Table: distance to the site's neighbours and change in volume per atom for aluminium-doped crystals that contain nitrogen

This table lists the distance to the site's neighbours and change in volume per atom of 11 aluminium-doped crystals that contain nitrogen. All values were calculated with MACE-MPA-0+D3(BJ) in MACE 0.3.16.

| crystal | crystal structure | defect | mean distance to neighbours (Å) | change in volume (%) |
|---|---|---|---|---|
| Si2Ge3SnN8 | Pm | Al-doped, cell of 42 atoms | 1.897 | 0.863 |
| SiGe5N8 | Pm | Al-doped, cell of 28 atoms | 1.840 | 0.110 |
| Si2GeN4 | Pm | Al-doped, cell of 28 atoms | 1.815 | −0.063 |
| Si3N4 | Fd-3m | Al-doped, cell of 28 atoms | 1.950 | −0.118 |
| GeSnN2 | Ima2 | Al-doped, cell of 32 atoms | 1.940 | −0.543 |
| ZnGeN2 | R3m | Al-doped, cell of 28 atoms | 1.894 | −0.588 |
| Si3Ge3N8 | R3 | Al-doped, cell of 28 atoms | 1.849 | −0.672 |
| ScGaN2 | R-3m | Al-doped, cell of 28 atoms | 2.092 | −0.782 |
| Ge2SiN4 | I-42d | Al-doped, cell of 28 atoms | 1.868 | −0.938 |
| ZnN2O6 | Pa-3 | Al-doped, cell of 36 atoms | 1.935 | −1.587 |
| SiGeSnN4 | I2_12_12_1 | Al-doped, cell of 28 atoms | 1.882 | −2.755 |

Now compare change in volume per atom and distance to the site's neighbours. In this table there is no clear relation between them. Start with the extremes. Al-doped Si2Ge3SnN8 has the largest change in volume per atom in the table, at 0.863 %. Al-doped SiGeSnN4 has the smallest, at −2.755 %.